This table gives calculated values of the cohesive energies for 10 crystals that contain oxygen, obtained with RPA@HF in VASP. Before these calculations, the structures had been relaxed with a different method, r2SCAN. Unlike the calculated properties, the mean atomic mass requires nothing beyond the formula.

<table>
<tr><th>crystal</th><th>structure</th><th>mean atomic mass (u)</th><th>cohesive energy (eV/atom)</th></tr>
<tr><td>SiO2</td><td>rutile</td><td>20.0</td><td>5.95</td></tr>
<tr><td>MgSb2O6</td><td>C2/m</td><td>40.4</td><td>3.84</td></tr>
<tr><td>AlCuO2</td><td>R-3m</td><td>30.6</td><td>5.05</td></tr>
<tr><td>TeSeO6</td><td>R-3</td><td>37.8</td><td>2.60</td></tr>
<tr><td>ZnSiO3</td><td>R3c</td><td>28.3</td><td>4.82</td></tr>
<tr><td>ZnGeO3</td><td>R3c</td><td>37.2</td><td>4.03</td></tr>
<tr><td>SeO3</td><td>R-3c</td><td>31.7</td><td>2.22</td></tr>
<tr><td>TeO3</td><td>R-3c</td><td>43.9</td><td>2.98</td></tr>
<tr><td>K2O</td><td>antifluorite</td><td>31.4</td><td>2.37</td></tr>
<tr><td>Ba2SiO4</td><td>I4/mmm</td><td>52.4</td><td>5.33</td></tr>
</table>

The table shows no clear relation between cohesive energy and mean atomic mass.